This section treats 10 crystals that contain nitrogen. The table gives their density, formation energy and minimum optical phonon frequency, each computed with PET-OMat-S in UPET 0.3.1.

| crystal | density (g/cm³) | formation energy (eV/atom) | min. optical phonon at Γ (cm⁻¹) |
|---|---|---|---|
| Sc7GaN8 (C2/m) | 4.54 | −1.712 | 92 |
| AlGa2AsN2 (Imm2) | 5.07 | −0.417 | 118 |
| TiVCrN3 (P3m1) | 5.91 | −1.083 | 98 |
| AlMo2Si2N5 (R3m) | 6.34 | −0.492 | −77 |
| TaV5N6 (P-6m2) | 7.95 | −1.189 | 95 |
| ZrHfNb4N6 (C2/m) | 8.82 | −1.256 | −60 |
| TaNb4N5 (R-3m) | 9.37 | −0.909 | 72 |
| Cr2WMoN4 (P3m1) | 9.82 | −0.491 | 61 |
| ZrHf2RuN4 (Pmmm) | 11.04 | −1.243 | −126 |
| NbWCN (Pmm2) | 11.58 | −0.609 | 198 |

Knowing the density of a crystal in this table tells little about its minimum optical phonon frequency. The mean density is 9.92 g/cm³ among the 3 crystals that contain niobium and 7.24 g/cm³ among the others.

Whenever a phonon frequency in the table is negative, it represents an imaginary frequency, and the structure in question is not stable in this form.